### Films with (10-10) faces: net spin moment per atom and work function

The table below lists the net spin moment per atom and work function of 6 films with (10-10) faces. All values were calculated with LDA in VASP.

| crystal | crystal structure | film | net moment per atom (μB) | work function (eV) |
|---|---|---|---|---|
| CrSb(10-10) | NiAs type | 6.7 Å | 1.312 | 4.901 |
| NiPd(10-10) | R-3m | 5.3 Å | 0.542 | 5.211 |
| NiPt(10-10) | R-3m | 5.4 Å | 0.516 | 5.538 |
| TiFe2(10-10) | P6_3/mmc | 11.9 Å | 0.448 | 4.351 |
| MnNiS2(10-10) | R-3m | 3.8 Å | 0.318 | 5.313 |
| LiFeS2(10-10) | P-3m1 | 8.7 Å | 0.299 | 5.172 |

Between the work function and the net spin moment per atom, no consistent trend can be seen here. A mean work function of 5.354 eV is found for the 3 crystals that contain nickel, compared with 4.808 eV for all others.